The table lists the minimum direct gaps of 10 crystals that contain selenium, calculated with PBE0 in the unnamed plane-wave code. The crystal structures come from an earlier relaxation with r2SCAN. We take the mean atomic mass from the chemical formula. No calculation is needed for it.

```
crystal	structure	minimum direct gap (eV)	mean atomic mass (u)
Zn2CdSe2S	P3m1	2.894	72
Cd6Te3Se2S	P3m1	1.585	104
MgZn2Se2S	P3m1	3.456	58
Li2In2SeS3	C2	3.703	52
In2Au2SeS3	C2	3.049	100
Zn2BeSe2S	P3m1	3.733	55
In2Cu2SeS3	C2	1.746	66
Zn6Te3Se2S	P3m1	2.083	80
Sc2GeTe3Se	Imm2	1.565	89
ZnCdSeS	Pmm2	2.654	72
```

The minimum direct gap ranges from 1.565 eV for Sc2GeTe3Se to 3.733 eV for Zn2BeSe2S. Crystals with a larger minimum direct gap mostly have a lower mean atomic mass. The tendency does not hold for In2Au2SeS3 and In2Cu2SeS3. Although In2Au2SeS3 has a larger minimum direct gap (3.049 eV against 1.746 eV), its mean atomic mass is higher than that of In2Cu2SeS3 (100 u against 66 u). The mean minimum direct gap is 1.744 eV among the 3 crystals that contain tellurium, compared with 3.034 eV among the others.

These calculations leave open whether every crystal here can be made. Some of them exist only on paper.